Computed density of states at the Fermi level and volume per atom of selected crystals that contain silicon

We computed the density of states at the Fermi level and volume per atom of 11 crystals that contain silicon with LDA in SIESTA. The values are listed below.

```
crystal,DOS at the Fermi level (states/eV per atom),volume per atom (Å³)
ZrSi2 (Fddd),0.330,16.006
BaSi (Cmcm),0.390,29.329
TiSi2 (Fddd),0.368,13.551
HfSi2 (Fddd),0.299,15.412
ZnSiN2 (P-6m2),0.254,11.089
CoSi2 (I4/mmm),0.286,11.478
Si3C (P-4m2),0.122,14.484
CoSi2 (fluorite),0.333,12.295
MgSiN2 (P-6m2),0.599,12.644
Si2GeC (R3m),0.215,14.653
NbSi2 (Fddd),0.329,14.229
```

The highest density of states at the Fermi level in the table belongs to MgSiN2, with 0.599 states/eV per atom, and the lowest density of states at the Fermi level to Si3C, with 0.122 states/eV per atom. The volume per atom does not follow the density of states at the Fermi level in any obvious way here. Consider TiSi2 0.368 states/eV per atom, ZrSi2 0.330 states/eV per atom, HfSi2 0.299 states/eV per atom. Here one element is exchanged for the one below it in the same group, and each exchange lowers the density of states at the Fermi level.